The following table covers 16 point defects in crystals that contain iridium. Their maximum shift of a host atom and outward shift of the neighbours are not measured values but results of PET-OMat-S calculations that I carried out with UPET 0.3.1.

| crystal | crystal structure | defect | max. shift of a host atom (Å) | mean outward shift of neighbours (Å) |
|---|---|---|---|---|
| TaIr3 | Cu3Au type | Ta vacancy, cell of 31 atoms | 0.0 | -0.01 |
| Cu7Ir | P4/mmm | Cu vacancy (site 3 of 4), cell of 31 atoms | 0.0 | -0.03 |
| TiIrO4 | I-4m2 | Ir-on-Ti antisite, cell of 30 atoms | 0.0 | 0.02 |
| Al4CuPtIr2 | Pm | Cu-on-Pt antisite, cell of 32 atoms | 0.1 | -0.02 |
| NiPtIr2Si4 | Pm | Ir-on-Pt antisite, cell of 32 atoms | 0.1 | -0.01 |
| TaCo4Ir | F-43m | Co vacancy, cell of 23 atoms | 0.1 | -0.09 |
| CoNiIrSi6 | Imm2 | Co-on-Ir antisite, cell of 36 atoms | 0.1 | -0.11 |
| AlIr | CsCl type | Ir vacancy, cell of 31 atoms | 0.1 | -0.13 |
| Al2PtIr | P4/mmm | Al-on-Pt antisite, cell of 32 atoms | 0.1 | -0.01 |
| La2CuIr4Si3 | P-4m2 | Ir vacancy (site 2 of 3), cell of 29 atoms | 0.1 | -0.03 |
| PtIrSi2 | P2_1/m | Ir vacancy, cell of 31 atoms | 0.2 | -0.06 |
| TiIrSi2 | Pmc2_1 | Ti vacancy, cell of 31 atoms | 0.2 | -0.11 |
| Ni3IrSi4 | Pm | Si-on-Ni antisite (site 1 of 3), cell of 32 atoms | 0.3 | 0.05 |
| IrMo3O8 | R-3 | Mo vacancy, cell of 23 atoms | 0.4 | 0.33 |
| Sc4Ir7Si6 | Im-3m | Sc-on-Si antisite, cell of 34 atoms | 0.4 | 0.07 |
| ZnIr2Si2 | P-3m1 | Ir vacancy, cell of 29 atoms | 0.4 | -0.05 |

No clear trend links the maximum shifts of a host atom in the table to the outward shifts of the neighbours. The outward shift of the neighbours is largest for the Mo vacancy in IrMo3O8 and smallest for the Ir vacancy in AlIr, with values of 0.33 Å and -0.13 Å.